The table lists 9 point defects in crystals that contain sodium with their distance to the site's neighbours and change in volume per atom. All values were calculated with MACE-MPA-0 in MACE 0.3.16.

```
crystal    crystal structure                                                               defect  mean distance to neighbours (Å)  change in volume (%)
Na6MnTe4              P6_3mc                                                             6.25% Sb                            2.613                  0.06
Na2LiF3                P-3m1                                           Mg-doped, cell of 24 atoms                            2.081                  0.12
NaLiBrCl                 R3m  S-doped, −1.5% biaxial strain in the (0001) plane, cell of 28 atoms                            2.582                  0.28
Na4AsBr               I4/mmm                                            S-doped, cell of 24 atoms                            2.882                 -3.06
NaFeO2                  C2/m                                           Zn-doped, cell of 32 atoms                            2.278                 -1.66
Na2PdC2                P-3m1                    8.33% B, −1.2% biaxial strain in the (0001) plane                            1.392                  0.41
NaCuO2                  C2/m                                                              16.7% F                            2.048                  0.80
RbNaH2                P4/mmm                                            K-doped, cell of 32 atoms                            2.687                 -1.79
NaGaSi2O6               C2/c                                                             12.5% Sb                            1.956                  5.35
```

The largest change in volume per atom belongs to NaGaSi2O6 with 12.5% Sb, at 5.35 %. The smallest belongs to S-doped Na4AsBr, at -3.06 %. Crystals with a larger distance to the site's neighbours mostly have a smaller change in volume per atom. Na6MnTe4 with 6.25% Sb and Zn-doped NaFeO2 go against this. Na6MnTe4 with 6.25% Sb has a larger distance to the site's neighbours (2.613 Å against 2.278 Å), yet its change in volume per atom is larger (0.06 % against -1.66 %).